Calculations with revPBE+D3(BJ) in CP2K gave the band gap, lattice parameter b and density shown here. The set covers 9 crystals of space group Pm.

| crystal | band gap (eV) | b (Å) | density (g/cm³) |
|---|---|---|---|
| Hg4Te2SeS | 0.00 | 4.439 | 7.83 |
| AlInBiAs | 0.00 | 4.350 | 6.01 |
| Zn3CdO4 | 0.41 | 3.322 | 5.86 |
| Cd4Te2SeS | 0.24 | 4.400 | 5.62 |
| AlInSbAs | 0.24 | 4.296 | 5.00 |
| SiGe5N8 | 2.60 | 3.059 | 4.94 |
| Si3Ge3N8 | 3.52 | 2.991 | 4.34 |
| AlInPBr | 1.01 | 3.949 | 4.31 |
| AlGa2InAsP3 | 1.05 | 3.941 | 4.29 |

The lattice parameter b is largest for Hg4Te2SeS and smallest for Si3Ge3N8. The two values are 4.439 Å and 2.991 Å. A larger band gap usually goes with a smaller lattice parameter b in this table.

The trend fails for Cd4Te2SeS against AlInBiAs. Band gap: 0.24 eV and 0.00 eV. Lattice parameter b: 4.400 Å and 4.350 Å. The lattice parameter b of Cd4Te2SeS is larger despite the larger band gap. Group 1: the 3 crystals that contain arsenic, mean lattice parameter b 4.196 Å. Group 2: all others, mean lattice parameter b 3.693 Å.

The band gaps here come from revPBE+D3(BJ). They are usually smaller than measured values.